## Calculated band gaps of crystals that contain selenium

Below, the band gaps are listed for 17 crystals that contain selenium. These values were obtained from calculations with revTPSS in VASP. The crystal structures had been relaxed with PBEsol before these calculations were made. Unlike the other columns, the mean atomic mass follows from the formula and not from the calculations.

| crystal | structure | band gap (eV) | mean atomic mass (u) |
|---|---|---|---|
| Fe3PtTe3Se | P3m1 | 0.000 | 103 |
| HgSe2C2 | Pc | 2.053 | 77 |
| ZnBe3Cd2Te3Se3 | P31m | 1.590 | 78 |
| NaAsTeSe | P3m1 | 0.637 | 76 |
| InSe | I4/mcm | 0.000 | 97 |
| GeSnSb4Se8 | Cm | 0.000 | 94 |
| Pb5SeS4 | Immm | 0.247 | 124 |
| In2CdSe4 | P-42m | 1.102 | 94 |
| Zr3HfSe8 | P-4m2 | 0.382 | 90 |
| PdSeS | Pca2_1 | 0.000 | 72 |
| VMoSe5 | I4mm | 0.000 | 77 |
| Na3AsSe4 | P-42_1c | 0.607 | 57 |
| ZnPb3Se4 | P3m1 | 0.771 | 125 |
| FeSe3C | R-3c | 0.000 | 61 |
| MgZn3Se4 | R3m | 1.698 | 67 |
| NiSbSe4 | P2/m | 0.000 | 83 |
| Mg3Zn3Te2Se4 | Cm | 1.756 | 70 |

Within this table, the mean atomic mass gives no clear indication of the band gap. Similar values of mean atomic mass, 77 u for HgSe2C2 and 76 u for NaAsTeSe, go here with clearly different band gaps: 2.053 eV and 0.637 eV.